For 8 point defects in crystals that contain selenium, the table gives the distance to the site's neighbours and change in volume per atom. The values come from calculations with PBE+D3(BJ), carried out in the unnamed code.

| crystal | crystal structure | defect | mean distance to neighbours (Å) | change in volume (%) |
|---|---|---|---|---|
| HfSe2 | CdI2 type | P-doped, cell of 27 atoms | 2.53 | -1.98 |
| Hf2SnSe6 | P-3m1 | P-doped, cell of 36 atoms | 2.55 | -1.58 |
| TiSn3Se4S4 | P3m1 | Sc-doped, cell of 48 atoms | 2.63 | -1.12 |
| InSe | P6_3/mmc | Ge-doped, −4.5% biaxial strain in the (0001) plane, cell of 32 atoms | 2.60 | -0.36 |
| BiSbSe3 | R3m | 7.69% Cd, −0.5% biaxial strain in the (0001) plane | 2.88 | 0.13 |
| TiSnSe3S | Pm | 25% Sc | 2.66 | 0.21 |
| Hf2TeSe2S | P3m1 | 12.5% I | 2.92 | 1.81 |
| Se | P3_221 | 3.7% Sb | 2.67 | 3.29 |

The distance to the site's neighbours broadly follows the change in volume per atom. Compare Ge-doped InSe with Sc-doped TiSn3Se4S4. The change in volume per atom is -0.36 % for Ge-doped InSe and -1.12 % for Sc-doped TiSn3Se4S4. The distance to the site's neighbours, however, is 2.60 Å for Ge-doped InSe and 2.63 Å for Sc-doped TiSn3Se4S4, so it is smaller for Ge-doped InSe. The distance to the site's neighbours ranges from 2.53 Å for P-doped HfSe2 to 2.92 Å for Hf2TeSe2S with 12.5% I.